### Calculated lattice parameter a and c-axis lattice thermal conductivity at 300 K for crystals of space group P3m1

For 17 crystals of space group P3m1, lattice parameter a and c-axis lattice thermal conductivity at 300 K were calculated with PBEsol in Quantum ESPRESSO 7.5, and the table gives the results.

| crystal | a (Å) | c-axis lattice thermal conductivity at 300 K (W/(m K)) |
|---|---|---|
| InAlN2 | 3.307 | 72.3 |
| ScAl3N4 | 3.200 | 43.6 |
| AlGaBP3 | 3.628 | 21.5 |
| B2PN | 2.876 | 58.3 |
| Al2SbAs | 4.171 | 22.0 |
| GaAlP2 | 3.844 | 39.3 |
| GaAlN2 | 3.146 | 118.7 |
| ScCuS2 | 3.698 | 4.2 |
| Al2InN3 | 3.227 | 39.7 |
| Al2BP3 | 3.635 | 29.7 |
| MgCdS2 | 4.077 | 10.0 |
| ZrGeC2 | 3.440 | 27.9 |
| AlBN2 | 2.851 | 42.4 |
| YScInN3 | 3.319 | 6.9 |
| AlInP2 | 3.999 | 24.9 |
| GaInN2 | 3.356 | 64.6 |
| ScIn3N4 | 3.528 | 33.5 |

C-axis lattice thermal conductivity at 300 K ranges from 4.2 W/(m K) for ScCuS2 to 118.7 W/(m K) for GaAlN2. A higher c-axis lattice thermal conductivity at 300 K tends to go with a smaller lattice parameter a, with some exceptions. The tendency fails for GaAlP2 and YScInN3: c-axis lattice thermal conductivity at 300 K 39.3 W/(m K) against 6.9 W/(m K), lattice parameter a 3.844 Å against 3.319 Å. The crystal with the higher c-axis lattice thermal conductivity at 300 K, GaAlP2, has the larger lattice parameter a. The c-axis lattice thermal conductivity at 300 K averages 53.3 W/(m K) among the 9 crystals that contain nitrogen and 22.4 W/(m K) among the rest.